# Calculated minimum optical phonon frequency, maximum zone-centre phonon frequency without LO shift and volume per atom of crystals that contain titanium

The minimum optical phonon frequency, maximum zone-centre phonon frequency without LO shift and volume per atom given here for 7 crystals that contain titanium come from PBE calculations in VASP.

| crystal | min. optical phonon at Γ (cm⁻¹) | max. phonon at Γ, no LO shift (cm⁻¹) | volume per atom (Å³) |
|---|---|---|---|
| Zr2HfTiSe8 (I-42m) | -27.1 | 274.5 | 23.957 |
| TiCoSb (half-Heusler) | 227.4 | 251.2 | 17.025 |
| KNaTiF6 (F-43m) | 17.8 | 588.7 | 16.462 |
| TiHgN2 (P3m1) | 58.7 | 786.8 | 14.695 |
| HfTiPb2O6 (Pmm2) | -45.5 | 701.6 | 13.882 |
| Hf2TiPb3O9 (P4/mmm) | -231.6 | 729.1 | 13.755 |
| TiGaCu6 (P4/mmm) | 112.8 | 247.8 | 12.996 |

Zr2HfTiSe8 has the largest volume per atom in the table (23.957 Å³), TiGaCu6 the smallest volume per atom (12.996 Å³). Knowing the volume per atom says little here about the minimum optical phonon frequency. The volume per atom of HfTiPb2O6 (13.882 Å³) nearly matches that of Hf2TiPb3O9 (13.755 Å³), while the minimum optical phonon frequency differs clearly, -45.5 cm⁻¹ against -231.6 cm⁻¹.

A negative phonon frequency in the table represents an imaginary mode, so the structure is unstable in its present form.